### Maximum atomic spin moment and lattice parameter a across crystals of space group Pmma that contain indium

For 15 crystals of space group Pmma that contain indium, maximum atomic spin moment and lattice parameter a were calculated with PBE+U, using VASP. The results are tabulated below. Atomic masses were taken from the formulas. They are not calculation output.

| crystal | mean atomic mass (u) | max. spin moment of an atom (μB) | a (Å) |
|---|---|---|---|
| KV2InF10 | 31.84 | 1.90 | 7.94 |
| RbInNi2F10 | 36.26 | 2.28 | 7.80 |
| KCr2InF10 | 31.99 | 2.88 | 7.75 |
| RbCrIn2F10 | 39.79 | 2.92 | 8.01 |
| KCrIn2F10 | 36.48 | 2.92 | 7.92 |
| RbIn2CoF10 | 40.29 | 3.25 | 8.05 |
| RbMn2InF10 | 35.72 | 3.96 | 7.74 |
| CsMn2InF10 | 39.11 | 3.97 | 7.81 |
| RbIn2FeF10 | 40.07 | 4.43 | 8.06 |
| CsIn2FeF10 | 43.46 | 4.43 | 8.19 |
| EuMnIn4 | 111.03 | 6.77 | 8.69 |
| GdIn3AgRh | 118.75 | 6.95 | 9.08 |
| GdIn4Pt | 135.27 | 6.96 | 8.29 |
| GdIn4Rh | 119.91 | 6.97 | 8.56 |
| GdMgIn3Pt | 120.18 | 6.98 | 8.44 |

GdIn3AgRh has the largest lattice parameter a, 9.08 Å. RbMn2InF10 has the smallest, 7.74 Å. Crystals with a larger lattice parameter a mostly have a higher mean atomic mass as well. Compare KV2InF10 and RbInNi2F10: lattice parameter a is 7.94 Å and 7.80 Å, mean atomic mass is 31.84 u and 36.26 u. So KV2InF10 has the larger lattice parameter a but the lower mean atomic mass. Comparing EuMnIn4 with GdIn4Pt gives a further exception. With 8.69 Å, the lattice parameter a of EuMnIn4 is larger than the 8.29 Å of GdIn4Pt, but the mean atomic mass of EuMnIn4 is lower: 111.03 u versus 135.27 u. For the 10 crystals that contain fluorine, the mean lattice parameter a comes to 7.93 Å. The other crystals give 8.61 Å.